Crystals of space group Cm: density, mean nearest-neighbour distance and formation energy

For 8 crystals of space group Cm we ran PBEsol calculations in VASP 6.6.1. The table shows the resulting density, mean nearest-neighbour distance and formation energy. We list the mean atomic mass for reference. It is obtained from the formula alone.

| crystal | density (g/cm³) | mean nearest-neighbour distance (Å) | formation energy (eV/atom) | mean atomic mass (u) |
|---|---|---|---|---|
| In3Au2PdSn6 | 8.7 | 2.8013 | -0.117 | 129.76 |
| Tl2Bi2TeSe3 | 8.2 | 3.0193 | -0.379 | 148.90 |
| TiNbMo2N4 | 8.1 | 2.0800 | -0.988 | 48.59 |
| ZrHfTi3MoN6 | 8.0 | 2.1112 | -1.682 | 49.44 |
| HgCdSe2 | 6.8 | 2.6454 | -0.372 | 117.74 |
| Ga2In2As3P | 5.2 | 2.4776 | -0.223 | 78.10 |
| Si2Sn3 | 4.9 | 2.5258 | 0.102 | 82.46 |
| Al4In4Sb3AsP4 | 4.5 | 2.4815 | -0.193 | 70.71 |

On the whole, a larger mean nearest-neighbour distance goes with a higher mean atomic mass in this table. Expect some exceptions. Compare Al4In4Sb3AsP4 with Ga2In2As3P: Al4In4Sb3AsP4 has a larger mean nearest-neighbour distance (2.4815 Å versus 2.4776 Å), and still its mean atomic mass of 70.71 u is lower than the 78.10 u of Ga2In2As3P. The mean nearest-neighbour distance ranges from 2.0800 Å for TiNbMo2N4 up to 3.0193 Å for Tl2Bi2TeSe3.

Calculations of this kind do not tell us whether all of these crystals can actually be made. Some of them exist only on paper.